**Calculated density of states near the Fermi level and linear thermal expansion coefficient at 300 K for crystals that contain scandium**

The density of states near the Fermi level and linear thermal expansion coefficient at 300 K of 9 crystals that contain scandium were calculated with PBEsol, using Quantum ESPRESSO, and are given in the table.

<table>
<tr><th>crystal</th><th>structure</th><th>DOS within 0.2 eV of the Fermi level (states/eV per atom)</th><th>linear thermal expansion at 300 K (×10⁻⁶/K)</th></tr>
<tr><td>ScS</td><td>rock salt</td><td>0.50</td><td>12</td></tr>
<tr><td>ScAl3</td><td>Cu3Au type</td><td>0.31</td><td>13</td></tr>
<tr><td>Sc3InN</td><td>Pm-3m</td><td>0.46</td><td>8</td></tr>
<tr><td>ScGaCu2</td><td>Heusler</td><td>0.34</td><td>16</td></tr>
<tr><td>ScAu2</td><td>I4/mmm</td><td>0.35</td><td>12</td></tr>
<tr><td>ScAlCu2</td><td>Heusler</td><td>0.39</td><td>14</td></tr>
<tr><td>ScB2C2</td><td>P4/mbm</td><td>0.17</td><td>6</td></tr>
<tr><td>ScInPd2</td><td>Heusler</td><td>0.49</td><td>13</td></tr>
<tr><td>ScPd2Sn</td><td>Heusler</td><td>0.48</td><td>15</td></tr>
</table>

No clear relation between linear thermal expansion coefficient at 300 K and density of states near the Fermi level shows in this table. Linear thermal expansion coefficient at 300 K spans from 6 ×10⁻⁶/K for ScB2C2 to 16 ×10⁻⁶/K for ScGaCu2.